**Band gap and surface energy of films with (11-20) faces that contain bismuth**

The table lists the band gap and surface energy of 17 films with (11-20) faces that contain bismuth, calculated with PBE in GPAW 26.7.0.

```
crystal            crystal structure    film  band gap (eV)  surface energy (J/m²)
MnBi(11-20)                NiAs type   6.5 Å            0.0                   0.77
AlBiO3(11-20)                    R3c   5.4 Å            2.4                   0.72
Sr2AgAuBi2(11-20)              P-6m2   9.8 Å            0.3                   0.56
AgBiS2(11-20)                   R-3m   6.1 Å            0.0                   0.55
CaMg2Bi2(11-20)                P-3m1   7.2 Å            0.4                   0.55
Ba2AgAuBi2(11-20)              P-6m2  10.0 Å            0.3                   0.53
NiPdBi2(11-20)                 P-3m1   4.3 Å            0.0                   0.49
Al2BiAs(11-20)                  P3m1   6.4 Å            0.3                   0.40
Ga2BiSb(11-20)                   R3m   6.7 Å            0.0                   0.39
Bi(11-20)                       R-3m   6.9 Å            0.2                   0.37
AlGaBiAs(11-20)                  R3m   8.6 Å            0.6                   0.35
ZnSnBi2(11-20)                   R3m   9.4 Å            0.0                   0.35
AgBiAsI(11-20)                  P3m1   6.4 Å            0.0                   0.31
Al4Bi2SbP(11-20)                P3m1  10.8 Å            0.8                   0.30
TlBiSe2(11-20)                  R-3m   8.6 Å            1.2                   0.24
InBi(11-20)                NiAs type   8.7 Å            0.0                   0.23
TlBiS2(11-20)                   R-3m   4.2 Å            2.0                   0.16
```

There is no clear link between band gap and surface energy here. The surface energy ranges from 0.16 J/m² for TlBiS2(11-20) to 0.77 J/m² for MnBi(11-20).